# Lattice parameter a, elastic constant C44, elastic constant C11 and elastic constant C33 for a set of crystals of space group P6/mmm that contain silicon

Below are the lattice parameter a, elastic constant C44, elastic constant C11 and elastic constant C33 of 7 crystals of space group P6/mmm that contain silicon. All values were calculated with MACE-MPA-0, using MACE 0.3.16.

```
crystal        a (Å)  C44 (GPa)  C11 (GPa)  C33 (GPa)
LaAg3Si2        5.68       33.7      95.99        140
GdRu3Si2        5.67       77.4     244.72        237
YMn6Si2Ge2Sn2   5.23       77.2     199.43        299
VCo6Si6         4.84       81.3     322.34        402
MgCo6Si6        4.90       74.7     287.55        435
ZrCo6Si6        4.89       90.6     333.45        464
HfCo6Si6        4.89       90.8     338.74        465
```

Highest value of lattice parameter a: LaAg3Si2, 5.68 Å. Lowest value: VCo6Si6, 4.84 Å. Crystals with a larger lattice parameter a mostly have a lower elastic constant C11.

Compare HfCo6Si6 with VCo6Si6: the lattice parameter a is 4.89 Å and 4.84 Å, so HfCo6Si6 has the larger lattice parameter a. The elastic constant C11 of HfCo6Si6 (338.74 GPa) is nevertheless higher than that of VCo6Si6 (322.34 GPa). Compare LaAg3Si2 and GdRu3Si2: lattice parameter a 5.68 Å and 5.67 Å, elastic constant C11 95.99 GPa and 244.72 GPa. The first pair is close, the second is not.